# Net spin moment per atom and mean nearest-neighbour distance of crystals that contain vanadium

The table lists net spin moment per atom and mean nearest-neighbour distance for 10 crystals that contain vanadium, calculated at the rVV10 level with the unnamed code. Unlike the other columns, the mean atomic mass is fixed by the formula alone.

| crystal | mean atomic mass (u) | net moment per atom (μB) | mean nearest-neighbour distance (Å) |
|---|---|---|---|
| V2Ge2Te5 (P3m1) | 98.3 | 0.49 | 2.808 |
| ZrHf2VSe8 (P-3m1) | 94.2 | 0.09 | 2.671 |
| VW3Te4Se4 (P3m1) | 119.1 | 0.07 | 2.632 |
| ZrVMo2Se8 (P-3m1) | 80.5 | 0.09 | 2.607 |
| ZrHfV2Se8 (C2/m) | 83.6 | 0.19 | 2.596 |
| VGe2AsS5 (P3m1) | 47.9 | 0.22 | 2.557 |
| Ti3VSe2S6 (P3m1) | 45.4 | 0.07 | 2.464 |
| VCl3 (R-3) | 39.3 | 0.00 | 2.393 |
| VFeP2S6 (C2) | 36.1 | 0.10 | 2.141 |
| TiV3O8 (P2/m) | 27.4 | 0.25 | 1.928 |

V2Ge2Te5 has the largest net spin moment per atom (0.49 μB), VCl3 the smallest (0.00 μB). The mean nearest-neighbour distance appears unrelated to the net spin moment per atom within this set.

Whether every one of these crystals can be made is not shown by these calculations. Some exist only on paper.